**Calculated density, Fermi velocity and volume per atom for crystals that contain copper**

Calculated density, Fermi velocity and volume per atom for 12 crystals that contain copper (PBE+D3(BJ), GPAW 26.7.0). Mean atomic masses were taken from the formulae and are not outputs of the runs.

```
crystal   structure  density (g/cm³)  mean Fermi velocity (×10⁵ m/s)  mean atomic mass (u)  volume per atom (Å³)
CuCl2      fluorite            3.941                             1.7                 44.82                 18.88
ZnCuS2        P-4m2            4.383                             3.4                 48.26                 18.29
CuS            Pmmn            5.184                             4.4                 47.80                 15.31
CuI2         P4/mmm            4.668                             5.5                105.78                 37.64
MgCuPBr         R3m            4.131                             5.7                 49.68                 19.97
MgCuPCl         R3m            3.400                             6.1                 38.57                 18.84
LuInCu2     Heusler           10.248                             7.2                104.22                 16.89
LuTlCu2     Heusler           12.159                             8.0                126.61                 17.29
AlCu           Pmmn            5.745                             8.4                 45.26                 13.08
CuSe      rock salt            7.258                             8.4                 71.26                 16.30
Cu3Au    Cu3Au type           12.358                             8.6                 96.90                 13.02
Al3Cu         P-3m1            4.136                            10.0                 36.12                 14.50
```

Al3Cu has the highest Fermi velocity, at 10.0 ×10⁵ m/s. CuCl2 has the lowest, at 1.7 ×10⁵ m/s. Most crystals with a larger volume per atom have a lower Fermi velocity, but the trend is not strict.

Against the trend, MgCuPBr has a Fermi velocity of 5.7 ×10⁵ m/s, higher than the 3.4 ×10⁵ m/s of ZnCuS2, even though its volume per atom of 19.97 Å³ is larger than the 18.29 Å³ of ZnCuS2. A further case: volume per atom is 18.84 Å³ for MgCuPCl and 15.31 Å³ for CuS, so MgCuPCl has the larger volume per atom. Even so, the Fermi velocity of MgCuPCl (6.1 ×10⁵ m/s) is higher than that of CuS (4.4 ×10⁵ m/s). The volume per atom hardly differs between CuCl2 (18.88 Å³) and MgCuPCl (18.84 Å³), yet the Fermi velocity does: 1.7 ×10⁵ m/s against 6.1 ×10⁵ m/s.